## Crystals of space group C2/m and their computed band gaps

This table covers 14 crystals of space group C2/m. The columns give band gaps, calculated with PBE using Quantum ESPRESSO. These calculations start from structures already relaxed with PBE+D3(BJ). Unlike the other columns, the mean atomic mass follows from the formula and was not calculated.

```
crystal    mean atomic mass (u)  band gap (eV)
YCl3                       48.8          4.531
LiBiBr4                    89.3          2.417
SbBr3                      90.4          2.187
LiBiI4                    120.6          1.955
InS                        73.4          0.789
CuBiCl4                    69.1          0.670
Bi4TeS5                   112.4          0.633
CuSbCl4                    54.5          0.618
InSe                       96.9          0.539
CuAsCl4                    46.7          0.328
Hf2TiS6                    66.4          0.324
Bi4TeSe5                  135.8          0.239
CuTe2C2N2                  53.0          0.000
AuSe                      138.0          0.000
```

Each step down the group in CuAsCl4 0.328 eV, CuSbCl4 0.618 eV, CuBiCl4 0.670 eV brings a rise in the band gap. Knowing the mean atomic mass of a crystal here says little about its band gap.